Calculated values (PBE, the unnamed code) of the band gap, maximum zone-centre phonon frequency without LO shift and minimum optical phonon frequency are tabulated for 9 crystals of space group Cm that contain nitrogen.

\begin{tabular}{lrrr}
\hline
crystal & band gap (eV) & max. phonon at Γ, no LO shift (cm⁻¹) & min. optical phonon at Γ (cm⁻¹) \\
\hline
SiGeN2O & 3.55 & 957.4 & 203.08 \\
Ga3AlN4 & 2.22 & 676.4 & 144.70 \\
Ga3InN4 & 0.86 & 641.9 & 105.03 \\
GaIn3N4 & 0.00 & 580.7 & 86.92 \\
GaIn5N6 & 0.00 & 568.2 & 85.14 \\
Al4As2PN & 0.00 & 615.2 & 76.71 \\
In4As2PN & 0.00 & 463.6 & 40.44 \\
Sc2Ga3InN6 & 1.14 & 642.5 & -153.16 \\
AlIn2BN4 & 0.67 & 950.8 & -422.42 \\
\hline
\end{tabular}

The maximum zone-centre phonon frequency without LO shift and the band gap tend to increase together. Against the tendency, the band gap of AlIn2BN4 is smaller than that of Sc2Ga3InN6 (0.67 eV against 1.14 eV), although AlIn2BN4 has the higher maximum zone-centre phonon frequency without LO shift (950.8 cm⁻¹ against 642.5 cm⁻¹).

A negative value in the phonon frequency table is to be read as an imaginary frequency. This means the structure is not stable as given.